Results for crystals that contain bromine: band gap and formation energy

We calculated band gap and formation energy for 16 crystals that contain bromine with PBE in the unnamed code, and the results are collected in the table below.

| crystal | band gap (eV) | formation energy (eV/atom) |
|---|---|---|
| Cs2PdBr4 (P4/mmm) | 1.4 | −1.32 |
| K2Li2AsBr (R3m) | 0.4 | −0.75 |
| KAgPdBr4 (Pmmm) | 0.8 | −0.77 |
| Zr2Pb2Br3N3 (Pmm2) | 0.0 | −0.51 |
| Mn2PBr (Cm) | 0.0 | −0.37 |
| SrHgPBr (Pmm2) | 0.9 | −0.90 |
| LiBr (rock salt) | 4.9 | −1.61 |
| In4BrCl3 (Cm) | 1.4 | −0.83 |
| CsKBa4As2Br4 (Imm2) | 1.1 | −1.64 |
| V2PBr (Amm2) | 0.0 | −0.38 |
| Rb2BrF (P4/mbm) | 3.6 | −2.15 |
| Hg2AsBr (R-3m) | 0.0 | −0.06 |
| K2PdBr4 (P4/mmm) | 1.2 | −1.27 |
| Rb4BrClF2 (P4/m) | 3.7 | −2.19 |
| LaTaP2Br2 (R-3m) | 0.0 | −0.53 |
| K2SnBr6 (P4/mnc) | 1.6 | −1.28 |

The 4 crystals that contain phosphorus have a mean band gap of 0.2 eV, against 1.7 eV for the rest. In most cases a larger band gap goes along with a lower formation energy. K2SnBr6 and CsKBa4As2Br4 are a case where it does not hold. K2SnBr6 has 1.6 eV for band gap and CsKBa4As2Br4 has 1.1 eV, yet the formation energy of K2SnBr6 is higher, at −1.28 eV/atom against −1.64 eV/atom. A further case is LiBr. With 4.9 eV, it has the larger band gap compared with 3.6 eV for Rb2BrF, yet its formation energy of −1.61 eV/atom is higher than the −2.15 eV/atom found for Rb2BrF.

As a rule, band gaps calculated with PBE are smaller than the measured ones.